Minimum optical phonon frequency, Young's modulus and elastic constant C13 across crystals of space group P3m1 that contain carbon

For 11 crystals of space group P3m1 that contain carbon, we calculated the minimum optical phonon frequency, Young's modulus and elastic constant C13 with PBEsol in GPAW 26.7.0, and the results are gathered in the table below. The mean atomic mass is simply worked out from the formula, so it is not a result of the calculations.

```
crystal,min. optical phonon at Γ (cm⁻¹),Young's modulus (GPa),C13 (GPa),mean atomic mass (u)
Ge7C,48,118.94,34.0,65.1
Si2PbC3,104,282.80,63.6,49.9
Sc2CS,88,54.90,70.4,33.5
TiSi2C3,128,213.28,92.9,23.3
TaSiC2,139,257.29,118.8,58.3
WSiC2,147,286.26,131.7,59.0
ZrWC,132,185.36,133.9,95.7
HfMo2SiC4,77,142.06,147.7,55.8
NbWSiC,160,264.41,188.1,79.2
TaWC,144,438.19,196.5,125.6
WMoC,164,412.11,232.2,97.3
```

For the minimum optical phonon frequency, the two extremes are WMoC, at 164 cm⁻¹, and Ge7C, at 48 cm⁻¹. Crystals with a higher Young's modulus mostly have a higher minimum optical phonon frequency as well, although this is a tendency rather than a strict rule. Not every pair follows this. Although Si2PbC3 has a higher Young's modulus than TaSiC2 (282.80 GPa against 257.29 GPa), its minimum optical phonon frequency is lower (104 cm⁻¹ against 139 cm⁻¹). Likewise, TaWC and NbWSiC do not follow the tendency. With 438.19 GPa, the Young's modulus of TaWC is higher than the 264.41 GPa of NbWSiC, but its minimum optical phonon frequency of 144 cm⁻¹ is lower than the 160 cm⁻¹ found for NbWSiC.